### The effective hole mass and minimum direct gap of crystals that contain tin

This section records the effective hole mass and minimum direct gap calculated for 7 crystals that contain tin. All values came from LDA calculations carried out in GPAW. Before these calculations, the structures had been relaxed using rVV10.

```
crystal     structure  hole mass (mₑ)  minimum direct gap (eV)
Sn4TeSeS2          Pm           0.709                    0.691
ZrSn3S8         P-3m1           0.671                    1.282
TiSnPb2O6        P4mm           0.629                    2.233
GeSnSeS            Pm           0.614                    0.791
Sn3Se2S4        P-3m1           0.587                    0.722
Ge3SnSe2S2         Pm           0.552                    1.072
PtSn2Se3S3         Cm           0.352                    0.832
```

No clear relation between the effective hole mass and the minimum direct gap was apparent in this table. The largest effective hole mass in the table was that of Sn4TeSeS2 (0.709 mₑ), and the smallest was that of PtSn2Se3S3 (0.352 mₑ).